This table covers 9 gallium vacancies in crystals that contain arsenic. It shows the outward shift of the neighbours and maximum gap near the Fermi level of each. The values were computed with PBEsol, using the unnamed code.

| crystal | crystal structure | defect | mean outward shift of neighbours (Å) | max. gap near the Fermi level (eV) |
|---|---|---|---|---|
| Ga7As3P4 | R3 | Ga vacancy (site 3 of 3), cell of 41 atoms | -0.2 | 1.037 |
| Ga2AsP | Pm | Ga vacancy (site 6 of 6), cell of 23 atoms | -0.1 | 0.865 |
| Al4Ga4As5P3 | Pm | Ga vacancy (site 4 of 4), cell of 31 atoms | -0.2 | 0.860 |
| Ga3AlAs4 | P-4m2 | Ga vacancy (site 1 of 2), +1% biaxial strain in the (001) plane, cell of 31 atoms | -0.2 | 0.576 |
| Ga5As4P | Imm2 | Ga vacancy (next to 2 As and 2 P), cell of 29 atoms | -0.3 | 0.555 |
| Al3Ga4As7 | R3m | Ga vacancy (site 3 of 4), cell of 55 atoms | -0.3 | 0.464 |
| AlGa4As5 | R3m | Ga vacancy (site 1 of 4), cell of 39 atoms | -0.2 | 0.447 |
| GaAs | Cmc2_1 | Ga vacancy, +1% biaxial strain in the (10-10) plane, cell of 31 atoms | -0.3 | 0.245 |
| Ga7InAs8 | Cm | Ga vacancy (site 6 of 7), cell of 31 atoms | -0.3 | 0.222 |

- The Ga vacancy in Ga7As3P4 has the largest maximum gap near the Fermi level in the table, at 1.037 eV. The Ga vacancy in Ga7InAs8 has the smallest, at 0.222 eV.
- Crystals with a larger outward shift of the neighbours mostly have a larger maximum gap near the Fermi level as well. This is a tendency, not a strict rule.
- The Ga vacancy in AlGa4As5 and the Ga vacancy in Ga5As4P go against this tendency. The Ga vacancy in AlGa4As5 has the larger outward shift of the neighbours, -0.2 Å against -0.3 Å. Yet its maximum gap near the Fermi level is smaller, 0.447 eV against 0.555 eV.
- 4 crystals contain phosphorus. Their mean maximum gap near the Fermi level is 0.829 eV. The mean for the others is 0.391 eV.